### Substitution energy and change in volume per atom in a set of arsenic-doped crystals that contain cobalt

Here we look at 12 arsenic-doped crystals that contain cobalt. Their substitution energy and change in volume per atom were calculated with PET-OMat-S, using UPET, and are given in the table.

<table>
<tr><th>crystal</th><th>crystal structure</th><th>defect</th><th>substitution energy (eV)</th><th>change in volume (%)</th></tr>
<tr><td>Fe8Co3Ni</td><td>Pm-3m</td><td>As-doped, cell of 24 atoms</td><td>-1.444</td><td>0.151</td></tr>
<tr><td>Ti4Co7Ge6</td><td>Im-3m</td><td>As-doped, cell of 34 atoms</td><td>-0.206</td><td>0.030</td></tr>
<tr><td>Co</td><td>hcp</td><td>As-doped, cell of 36 atoms</td><td>0.006</td><td>0.763</td></tr>
<tr><td>Co4Si3Ge</td><td>R3</td><td>As-doped, cell of 32 atoms</td><td>0.530</td><td>0.172</td></tr>
<tr><td>HfCoNiSi2</td><td>I-4m2</td><td>As-doped, cell of 25 atoms</td><td>0.719</td><td>0.811</td></tr>
<tr><td>HfCo2Si2</td><td>I4/mmm</td><td>As-doped, cell of 25 atoms</td><td>0.728</td><td>0.752</td></tr>
<tr><td>CoPdSi</td><td>P-62m</td><td>As-doped, cell of 27 atoms</td><td>0.767</td><td>0.788</td></tr>
<tr><td>Co3NiSi8</td><td>Pmmm</td><td>As-doped, cell of 24 atoms</td><td>0.788</td><td>1.457</td></tr>
<tr><td>Co2NiSi6</td><td>P-3m1</td><td>As-doped, cell of 36 atoms</td><td>0.807</td><td>0.946</td></tr>
<tr><td>Co3Si</td><td>P6_3/mmc</td><td>As-doped, cell of 24 atoms</td><td>1.167</td><td>0.795</td></tr>
<tr><td>MnCo2Si</td><td>Heusler</td><td>As-doped, cell of 32 atoms</td><td>1.241</td><td>0.970</td></tr>
<tr><td>CoSi</td><td>P2_13</td><td>As-doped, cell of 32 atoms</td><td>1.557</td><td>1.054</td></tr>
</table>

Looking at the change in volume per atom, the two ends are As-doped Co3NiSi8 (1.457 %) and As-doped Ti4Co7Ge6 (0.030 %). When we compare the change in volume per atom with the substitution energy, we see that a larger change in volume per atom usually comes with a higher substitution energy. One case that goes against this is As-doped HfCoNiSi2 compared with As-doped CoPdSi. With a change in volume per atom of 0.811 % against 0.788 %, As-doped HfCoNiSi2 has the larger change in volume per atom, but its substitution energy of 0.719 eV is lower than the 0.767 eV of As-doped CoPdSi. The same thing happens with As-doped Co3NiSi8 and As-doped Co3Si. Even though As-doped Co3NiSi8 has the larger change in volume per atom, at 1.457 % versus 0.795 %, its substitution energy is lower: 0.788 eV for As-doped Co3NiSi8 and 1.167 eV for As-doped Co3Si. The defects are neutral, and their energies refer to atoms exchanged with the pure elements.